Distance to the site's neighbours and substitution energy for chlorine-doped crystals that contain oxygen

For 10 chlorine-doped crystals that contain oxygen, the distance to the site's neighbours and substitution energy were calculated in MACE 0.3.16 at the MACE-MPA-0 level and are listed in the table.

| crystal | crystal structure | defect | mean distance to neighbours (Å) | substitution energy (eV) |
|---|---|---|---|---|
| ZnAlNO | Pmc2_1 | Cl-doped, cell of 32 atoms | 2.305 | 3.651 |
| LaTi2BiO6 | R32 | Cl-doped, cell of 30 atoms | 2.560 | 3.269 |
| NaTlO2 | R-3m | Cl-doped, cell of 28 atoms | 2.700 | 0.748 |
| Ca3CdO4 | Cmmm | Cl-doped, cell of 32 atoms | 2.635 | 2.596 |
| MgZn3O4 | P3m1 | Cl-doped, cell of 32 atoms | 2.380 | 2.126 |
| Ag5Pb2O6 | P-31m | Cl-doped, cell of 26 atoms | 2.794 | 0.554 |
| ZrCd2O4 | spinel | Cl-doped, cell of 28 atoms | 2.806 | 1.388 |
| Si2N2O | Cmc2_1 | Cl-doped, cell of 30 atoms | 2.154 | 4.077 |
| ScAl2InO6 | P-3m1 | Cl-doped, cell of 40 atoms | 2.243 | 4.215 |
| Sr2RuO4 | I4/mmm | Cl-doped, cell of 35 atoms | 2.447 | 1.500 |

At the two ends of the substitution energy range are Cl-doped ScAl2InO6, with 4.215 eV, and Cl-doped Ag5Pb2O6, with 0.554 eV. Crystals with a higher substitution energy mostly have a smaller distance to the site's neighbours. The tendency does not hold for Cl-doped LaTi2BiO6 and Cl-doped MgZn3O4. With a substitution energy of 3.269 eV against 2.126 eV, Cl-doped LaTi2BiO6 still has a distance to the site's neighbours of 2.560 Å, which is larger than the 2.380 Å of Cl-doped MgZn3O4. The same happens for Cl-doped Ca3CdO4 compared with Cl-doped Sr2RuO4. With 2.596 eV against 1.500 eV, Cl-doped Ca3CdO4 has the higher substitution energy of the two, while its distance to the site's neighbours (2.635 Å) is larger than that of Cl-doped Sr2RuO4 (2.447 Å). Only neutral defects are considered. Their energies assume atoms are exchanged with the pure elements.